**Degree of spin polarisation near the Fermi level, density of states near the Fermi level and net spin moment per atom in crystals of three elements, computed values**

For 14 crystals of three elements, degree of spin polarisation near the Fermi level, density of states near the Fermi level and net spin moment per atom were computed using WC in SIESTA 5.4.2, and the results are collected below. The crystal structures were relaxed beforehand with PBE.

```
crystal      structure  degree of spin polarisation (%)  DOS within 0.2 eV of the Fermi level (states/eV per atom)  net moment per atom (μB)
MnFe4Ni2          R-3m                             28.2                                                       1.43                       2.0
Fe4Ni2Pt          R-3m                             74.1                                                       1.10                       1.9
MnFe3Ni4        I4/mmm                             39.3                                                       0.88                       1.7
Fe5Pt2Os          Cmmm                              4.3                                                       1.25                       1.5
MnNi6Pt         P4/mmm                             52.0                                                       1.44                       0.9
VCo2Si         Heusler                             37.8                                                       0.98                       0.7
NbMnP2           P-3m1                             14.2                                                       0.57                       0.5
TiFeSb4           I422                             28.5                                                       0.72                       0.4
AlCoCu            P3m1                             52.3                                                       0.89                       0.4
VNiSi     half-Heusler                             87.1                                                       1.32                       0.3
Al2CoCu            R3m                             49.2                                                       0.77                       0.3
Nb2VN3            Immm                             30.4                                                       0.59                       0.2
TiTaO4            Cmmm                             50.5                                                       0.53                       0.1
Zr2TiSe6          Immm                             64.8                                                       0.59                       0.1
```

A larger net spin moment per atom tends to come with a higher density of states near the Fermi level in this set. Compare MnFe3Ni4 with VNiSi. The net spin moment per atom of MnFe3Ni4 is 1.7 μB, that of VNiSi 0.3 μB, and yet the density of states near the Fermi level of MnFe3Ni4 (0.88 states/eV per atom) is lower than that of VNiSi (1.32 states/eV per atom).

Compare NbMnP2 with Al2CoCu as well. The net spin moment per atom of NbMnP2 is larger (0.5 μB vs 0.3 μB), while the density of states near the Fermi level of NbMnP2 is lower (0.57 states/eV per atom vs 0.77 states/eV per atom). Averaged over the 5 crystals that contain iron, the net spin moment per atom is 1.5 μB, against 0.4 μB for the rest.